## Calculated Drude plasma energy and volume per atom for crystals that contain niobium

I ran PBEsol calculations in the unnamed code on 19 crystals that contain niobium, and the table below collects their Drude plasma energy and volume per atom.

| crystal | Drude plasma energy (eV) | volume per atom (Å³) |
|---|---|---|
| NbC2 (P6/mmm) | 10.228 | 8.756 |
| NbAlC2 (R-3m) | 4.878 | 10.338 |
| Hf2NbN3 (P-3m1) | 8.213 | 11.110 |
| Zr2NbCN2 (P3m1) | 6.498 | 11.587 |
| NbVN2 (P3m1) | 3.242 | 11.604 |
| Ti2NbMoN2 (Imm2) | 2.967 | 12.511 |
| NbNi2Rh (P4/mmm) | 2.943 | 12.734 |
| NbAlRh2 (P4/mmm) | 6.313 | 14.248 |
| NbGaRhRu (P4mm) | 4.772 | 14.436 |
| NbPtRu2 (P4/mmm) | 6.021 | 14.528 |
| TaNbSi2 (Heusler) | 6.075 | 15.267 |
| NbV (CsCl type) | 8.457 | 15.296 |
| NbMo3 (P2/m) | 7.697 | 15.796 |
| NbWMo2 (Cmmm) | 7.301 | 15.890 |
| TaNbSi (Fmmm) | 3.165 | 15.905 |
| TaNbMo4 (Cmmm) | 7.107 | 16.005 |
| Nb2V (I4/mmm) | 7.384 | 16.018 |
| NbW2 (P-3m1) | 7.794 | 16.178 |
| NbW (Cmme) | 7.235 | 16.482 |

For volume per atom, the range runs from 8.756 Å³ for NbC2 up to 16.482 Å³ for NbW. I find no clear link between the Drude plasma energy and the volume per atom for these crystals. The crystals that contain carbon, 3 in number, average 10.227 Å³ in volume per atom, while the rest average 14.625 Å³.